Computed minimum direct gaps of selected crystals of three elements

Listed are 7 crystals of three elements together with their minimum direct gaps. The values were calculated in FLEUR with PBEsol. The structural parameters on which these values rest were obtained in an earlier relaxation with LDA. No calculation enters the mean atomic mass, which is determined by the formula of each crystal.

<table>
<tr><th>crystal</th><th>structure</th><th>mean atomic mass (u)</th><th>minimum direct gap (eV)</th></tr>
<tr><td>BiSeBr</td><td>Pnma</td><td>122.6</td><td>1.531</td></tr>
<tr><td>Cd2HgCl6</td><td>Immm</td><td>70.9</td><td>1.736</td></tr>
<tr><td>LaYO3</td><td>P2_1/m</td><td>55.2</td><td>4.119</td></tr>
<tr><td>KLaO2</td><td>R-3m</td><td>52.5</td><td>3.665</td></tr>
<tr><td>NaLaO2</td><td>R-3m</td><td>48.5</td><td>4.443</td></tr>
<tr><td>MgBe2P2</td><td>P-3m1</td><td>20.9</td><td>2.680</td></tr>
<tr><td>Al3BN4</td><td>P3m1</td><td>18.5</td><td>4.500</td></tr>
</table>

The largest minimum direct gap in the table belongs to Al3BN4 (4.500 eV), the smallest to BiSeBr (1.531 eV). In general, a higher mean atomic mass goes together with a smaller minimum direct gap in this set, although the relation is not strict. An exception is LaYO3 compared with MgBe2P2: its mean atomic mass is higher, 55.2 u against 20.9 u, yet its minimum direct gap, 4.119 eV, is larger than the 2.680 eV of MgBe2P2. The 3 crystals that contain lanthanum have a mean minimum direct gap of 4.076 eV, against 2.612 eV for the remaining entries.